### Maximum zone-centre phonon frequency without LO shift, formation energy and effective hole mass of crystals that contain lithium

Below are maximum zone-centre phonon frequency without LO shift, formation energy and effective hole mass for 9 crystals that contain lithium. The values come from PBE+D3(BJ) calculations run in the unnamed code.

```
crystal            max. phonon at Γ, no LO shift (cm⁻¹)  formation energy (eV/atom)  hole mass (mₑ)
Li3AgAuCl5 (Imm2)                                   313                      -1.233             2.1
LiBiBr2Cl2 (Cmmm)                                   263                      -1.287             0.7
LiPO2 (P3m1)                                        962                      -1.510             0.5
LiBiO2 (P-6m2)                                      362                      -1.410             0.2
NaLiNb2Br12 (Pc)                                    287                      -1.256             1.9
KLiH2O2 (C2)                                       3700                      -1.374             3.0
LiAsI4 (C2/m)                                       258                      -0.837             0.9
LiAsO2 (P3m1)                                       700                      -1.407             0.5
LiYI2F2 (R3m)                                       557                      -2.504             0.8
```

The table shows a tendency: a higher formation energy goes mostly with a lower maximum zone-centre phonon frequency without LO shift. KLiH2O2 and LiYI2F2 go against this. KLiH2O2 has the higher formation energy (-1.374 eV/atom against -2.504 eV/atom), yet its maximum zone-centre phonon frequency without LO shift is higher: 3700 cm⁻¹ against 557 cm⁻¹. Likewise, Li3AgAuCl5 does not follow the rule when set against LiBiBr2Cl2. Its formation energy is higher (-1.233 eV/atom against -1.287 eV/atom), but its maximum zone-centre phonon frequency without LO shift is higher (313 cm⁻¹ against 263 cm⁻¹). LiAsI4 has the highest formation energy in the table, -0.837 eV/atom. LiYI2F2 has the lowest, -2.504 eV/atom.